For 9 crystals of space group Pm that contain arsenic, the band gaps listed in the table are results of calculations carried out with VASP at the r2SCAN level. Before these calculations, all structures were relaxed using LDA. The mean atomic mass given in the table is not a calculated result but follows directly from the chemical formula.

| crystal | mean atomic mass (u) | band gap (eV) |
|---|---|---|
| Al3Ga2In3As8 | 72.8 | 1.3 |
| Al2InBAs4 | 59.9 | 0.8 |
| AlIn4SbAsP3 | 77.6 | 0.3 |
| AlGa4In3As8 | 78.1 | 0.8 |
| Al2In8SbAs3P6 | 75.2 | 0.3 |
| GaSb7As8 | 95.1 | 0.0 |
| GaIn7As8 | 92.1 | 0.2 |
| Al2In8Sb3AsP6 | 79.9 | 0.0 |
| Al7GaAs8 | 53.6 | 1.8 |

For the 4 crystals that contain antimony, the mean band gap comes to 0.1 eV, and for the remaining crystals to 1.0 eV. The data suggest that the mean atomic mass is generally lower in crystals whose band gap is larger. One pair that goes against it is AlGa4In3As8 and Al2In8SbAs3P6. Although AlGa4In3As8 has the larger band gap, 0.8 eV compared with 0.3 eV, its mean atomic mass of 78.1 u is higher than the 75.2 u of Al2In8SbAs3P6.